# Crystals that contain lutetium: band gap and density

We used the unnamed code with PBEsol to calculate the band gap and density of 9 crystals that contain lutetium. The table shows what came out.

```
crystal      structure  band gap (eV)  density (g/cm³)
LuYGa2O6          Imm2            3.7              7.6
LaLu3Al4O12      Im-3m            3.1              8.0
LaLuY2O6         I-42m            2.8              6.8
LuYV2O8            I-4            2.7              6.0
Lu2VBiO8           I-4            1.6              8.5
Lu2TiCoO6        Fm-3m            0.0              8.7
LuRh3C           Pm-3m            0.0             12.0
Lu4BiSbS4       P4/mmm            0.0              7.8
NaLuRhSb         P-43m            0.0              8.6
```

When we compare the band gap with the density, we see that a larger band gap usually comes with a lower density. This does not hold for LuYGa2O6 and LuYV2O8, though: the band gap of LuYGa2O6 is larger (3.7 eV compared with 2.7 eV), yet its density is higher than that of LuYV2O8 (7.6 g/cm³ compared with 6.0 g/cm³).

We split the table into the 3 crystals that contain yttrium and the others. The mean density is 6.8 g/cm³ for the first group and 8.9 g/cm³ for the second. LuRh3C comes out with the highest density in the table, 12.0 g/cm³, while LuYV2O8 has the lowest, 6.0 g/cm³.